# Crystals that contain oxygen: effective electron mass, band gap and mean nearest-neighbour distance

The table lists the effective electron mass, band gap and mean nearest-neighbour distance of 9 crystals that contain oxygen. All values were calculated with optB88-vdW in SIESTA.

| crystal | structure | electron mass (mₑ) | band gap (eV) | mean nearest-neighbour distance (Å) |
|---|---|---|---|---|
| Sr2ZrHfO6 | C2/m | 0.61 | 3.70 | 2.178 |
| LaIO | P4/nmm | 1.03 | 3.18 | 2.771 |
| Sr2TiSnO6 | I4/m | 0.52 | 2.63 | 2.111 |
| LaScIn2O6 | R3 | 0.34 | 2.36 | 2.150 |
| ZrHfPb2O6 | Pmm2 | 0.32 | 2.32 | 2.161 |
| KLaHfTiO6 | Pmm2 | 1.13 | 2.16 | 2.121 |
| CrMoO6 | Amm2 | 0.85 | 1.47 | 1.701 |
| CrWO6 | Amm2 | 0.63 | 1.09 | 1.720 |
| ZnGeSnO4 | Imma | 0.99 | 0.51 | 2.087 |

As a rule of thumb, a larger band gap comes with a larger mean nearest-neighbour distance in this table. Some crystals do not follow it. One exception is Sr2TiSnO6. It has a larger band gap than ZrHfPb2O6 (2.63 eV against 2.32 eV), but its mean nearest-neighbour distance is smaller (2.111 Å against 2.161 Å). CrMoO6 and ZnGeSnO4 are another exception. CrMoO6 has the larger band gap (1.47 eV against 0.51 eV), but its mean nearest-neighbour distance is smaller: 1.701 Å against 2.087 Å. The largest mean nearest-neighbour distance belongs to LaIO (2.771 Å). The smallest mean nearest-neighbour distance belongs to CrMoO6 (1.701 Å).